**On the mean nearest-neighbour distance, minimum direct gap and effective electron mass of crystals of space group R3m**

r2SCAN calculations in VASP 6.6.1 give the mean nearest-neighbour distance, minimum direct gap and effective electron mass shown below for 11 crystals of space group R3m. Unlike the other columns, the mean atomic mass follows from the formula alone.

| crystal | mean nearest-neighbour distance (Å) | mean atomic mass (u) | minimum direct gap (eV) | electron mass (mₑ) |
|---|---|---|---|---|
| B2PN | 1.69 | 17 | 1.62 | 0.398 |
| MgZnS2 | 2.36 | 38 | 3.04 | 0.222 |
| ScZnInO4 | 2.03 | 41 | 2.30 | 0.284 |
| ZrGeC2 | 2.05 | 47 | 1.47 | 0.433 |
| BaScNbSnO6 | 2.11 | 49 | 2.59 | 1.005 |
| ZnAlAsS | 2.36 | 50 | 1.81 | 0.199 |
| ZnGaIn3CdO8 | 2.07 | 51 | 1.78 | 0.209 |
| In4CdP4Se | 2.55 | 77 | 0.87 | 0.074 |
| GaCdSbSe | 2.57 | 96 | 0.56 | 0.050 |
| Ga4CdSb4Se | 2.62 | 96 | 0.37 | 0.029 |
| Cd5Te4Se | 2.78 | 115 | 0.82 | 0.094 |

Where the mean nearest-neighbour distance is larger, the effective electron mass is usually smaller. Compared with ScZnInO4, BaScNbSnO6 has a larger mean nearest-neighbour distance (2.11 Å, 2.03 Å) and still a larger effective electron mass (1.005 mₑ, 0.284 mₑ).